Below are 15 crystals that contain gallium with their effective hole mass and band gap, as calculated using the unnamed plane-wave code with r2SCAN. Relaxation of the crystal structures had been carried out with PBEsol beforehand. No calculation is behind the mean atomic mass. It is fixed by the formula.

```
crystal                hole mass (mₑ)  mean atomic mass (u)  band gap (eV)
YGaO3 (C2/m)                      2.5                  41.3           3.57
AlGaIn2O6 (Cm)                    2.3                  42.2           2.08
GaBiO3 (C2/m)                     1.8                  65.3           2.37
NbGaO4 (Cmmm)                     1.8                  37.8           2.07
YGa2InN4 (P3m1)                   0.7                  49.9           1.13
GaBiS3 (R3c)                      0.5                  75.0           1.07
GaTlTeSe (Ama2)                   0.4                 120.2           0.68
GaInTe5 (I-4)                     0.3                 117.5           1.06
ScAl2Ga3As6 (P3m1)                0.3                  63.1           1.17
AlGa4InAs2P4 (Cm)                 0.2                  57.9           1.66
Al3Ga2InAs5P (Cm)                 0.2                  61.7           1.52
GaIn4P5 (R3m)                     0.2                  68.4           0.92
Ga3In2AsN4 (P1)                   0.2                  57.0           0.60
Al3Ga5InSb3As6 (P31m)             0.1                  75.5           0.51
AlGa2In2As5 (R3m)                 0.1                  77.1           0.54
```

For the 4 entries that contain oxygen, the mean effective hole mass comes to 2.1 mₑ. For the rest it is 0.3 mₑ. As a general tendency, a larger effective hole mass goes with a larger band gap in this table. Against the tendency, GaTlTeSe shows a larger effective hole mass than AlGa4InAs2P4 (0.4 mₑ vs. 0.2 mₑ), while its band gap is smaller (0.68 eV vs. 1.66 eV).